### Crystals that contain hafnium, with band gap and effective hole mass

We calculated the band gap and effective hole mass of 10 crystals that contain hafnium with TASK, using GPAW. The table collects the results. Structure relaxation was done separately, with PBEsol. Mean atomic mass comes straight from the formula, not from the calculations.

```
crystal        structure  band gap (eV)  hole mass (mₑ)  mean atomic mass (u)
HfGe5N8              I-4           2.51            1.20                 46.69
HfPtSi      half-Heusler           1.64            0.38                133.89
ZrHfSiGeO8            Pm           3.83            1.88                 41.54
ZrHf2TiSe8         I-42m           0.80            0.47                 93.99
Mg2HfSiAs4           I-4           1.84            1.35                 69.36
MgHfZnSnO6            R3           4.87            2.41                 48.29
HfSi2SnO8           Pmmm           3.53            1.73                 40.11
Li8HfO6              R-3           7.01            1.50                 22.00
HfTiPb2O6          Fm-3m           3.32            0.46                 73.68
HfSi2SnO8           Immm           4.32            1.81                 40.11
```

Crystals with a higher mean atomic mass mostly have a smaller band gap. MgHfZnSnO6 and HfSi2SnO8 (Pmmm) go against this. MgHfZnSnO6 has the higher mean atomic mass, 48.29 u to 40.11 u, while its band gap of 4.87 eV is larger than the 3.53 eV of HfSi2SnO8 (Pmmm).

These results say nothing about whether every crystal here can actually be made. Some exist only on paper.